The minimum optical phonon frequency, maximum zone-centre phonon frequency without LO shift, mean nearest-neighbour distance and density of 12 crystals that contain strontium were calculated with PET-OMat-S in UPET 0.3.1 and are tabulated below.

```
crystal            structure  min. optical phonon at Γ (cm⁻¹)  max. phonon at Γ, no LO shift (cm⁻¹)  mean nearest-neighbour distance (Å)  density (g/cm³)
SrLi4TeC                 R3m                             60.0                                495.75                                2.435              3.3
Sr2MnTeO6               I4/m                            -60.1                                664.18                                2.111              5.6
SrFePt                  Imma                             68.3                                185.13                                2.838              9.6
SrScMnFeO6                R3                            125.8                                612.18                                2.025              4.9
SrHfSb2S2               P4mm                           -103.2                                274.38                                2.765              6.4
SrTiNi2As2               R3m                             72.1                                303.70                                2.463              5.9
Sr2HfMnO6               I4/m                             28.9                                772.08                                2.091              6.7
Sr2CdMoS6               I4/m                           -111.9                                367.88                                2.558              4.2
Sr3As2                  Immm                             72.0                                151.86                                3.121              3.4
Sr3SiSe                 P3m1                             41.0                                254.93                                3.120              3.5
LiSrH3      cubic perovskite                            270.9                               1073.76                                2.059              2.9
SrZrVPbO6              F-43m                           -120.0                                801.28                                2.152              6.7
```

In most cases the maximum zone-centre phonon frequency without LO shift is lower where the mean nearest-neighbour distance is larger. Although the mean nearest-neighbour distance of SrZrVPbO6 is larger than that of SrScMnFeO6 (2.152 Å against 2.025 Å), its maximum zone-centre phonon frequency without LO shift is higher (801.28 cm⁻¹ against 612.18 cm⁻¹). The mean nearest-neighbour distance of SrScMnFeO6 (2.025 Å) is close to that of LiSrH3 (2.059 Å), while the maximum zone-centre phonon frequency without LO shift is 612.18 cm⁻¹ and 1073.76 cm⁻¹ respectively. SrScMnFeO6 has the smallest mean nearest-neighbour distance (2.025 Å), and Sr3As2 the largest (3.121 Å).

By convention, the table gives imaginary phonon frequencies as negative numbers, and a structure showing one is unstable in this form. Whether each of these crystals can be made is not shown by such calculations. Some of them exist only on paper.